Calculated values of band gap, effective hole mass and effective electron mass are given for 7 crystals that contain zinc. The calculations used PBE+D3 in VASP 6.6.1. The crystal structures had been relaxed beforehand with PBEsol. Not all of these crystals need be makeable, as calculations of this kind do not show that, and some exist only on paper.

| crystal | structure | band gap (eV) | hole mass (mₑ) | electron mass (mₑ) |
|---|---|---|---|---|
| Zn3CdSe4O12 | P-1 | 3.5 | 2.62 | 0.659 |
| ZnCdSe2O6 | P2_1/c | 3.4 | 2.40 | 0.662 |
| ZnBe6CdO8 | Imm2 | 2.9 | 1.35 | 0.454 |
| ZnSiN2 | R-3m | 2.3 | 0.68 | 0.429 |
| Zn2CdHgS4 | Cm | 0.9 | 0.34 | 0.122 |
| Zn2SeS | R3m | 1.6 | 0.29 | 0.142 |
| MgZnHgTe3 | P3m1 | 0.4 | 0.13 | 0.049 |

Where the band gap is larger, the effective electron mass is mostly larger too. For Zn3CdSe4O12 and ZnCdSe2O6 the order is different: Zn3CdSe4O12 has the larger band gap (3.5 eV versus 3.4 eV), while its effective electron mass (0.659 mₑ) is smaller than that of ZnCdSe2O6 (0.662 mₑ). Values of effective electron mass range from 0.049 mₑ for MgZnHgTe3 to 0.662 mₑ for ZnCdSe2O6.